Calculations with MS2 in GPAW 26.7.0 gave the Fermi velocity and density of states near the Fermi level shown here. The table contains 11 crystals of two elements. Atomic positions and cells were relaxed beforehand with r2SCAN.

```
crystal,structure,mean Fermi velocity (×10⁵ m/s),DOS within 0.2 eV of the Fermi level (states/eV per atom)
Zr3Cu,Cu3Au type,2.8,1.3
VRu,Imma,3.8,0.9
Ag3Pt,Cu3Au type,8.3,0.3
TiSn,NiAs type,3.3,0.5
TaRu,CsCl type,3.1,1.5
TaCu,R-3m,5.3,0.8
LaZn,CsCl type,4.1,1.0
LaHg,CsCl type,3.2,1.4
LaAg,CsCl type,4.7,1.0
TaB2,P6/mmm,8.9,0.3
NbRu,CsCl type,3.3,1.5
```

Among the crystals, 3 contain ruthenium. Their mean density of states near the Fermi level is 1.3 states/eV per atom, against 0.8 states/eV per atom for the rest. In most cases, the crystal with the higher Fermi velocity has the lower density of states near the Fermi level. Some pairs break this pattern.

Against the trend, the density of states near the Fermi level of LaAg is higher than that of TiSn, at 1.0 states/eV per atom against 0.5 states/eV per atom. This holds although the Fermi velocity of LaAg is higher, at 4.7 ×10⁵ m/s against 3.3 ×10⁵ m/s. Likewise, NbRu runs against the tendency when compared with Zr3Cu. Its Fermi velocity of 3.3 ×10⁵ m/s is higher than the 2.8 ×10⁵ m/s of Zr3Cu. Its density of states near the Fermi level of 1.5 states/eV per atom is higher than the 1.3 states/eV per atom of Zr3Cu.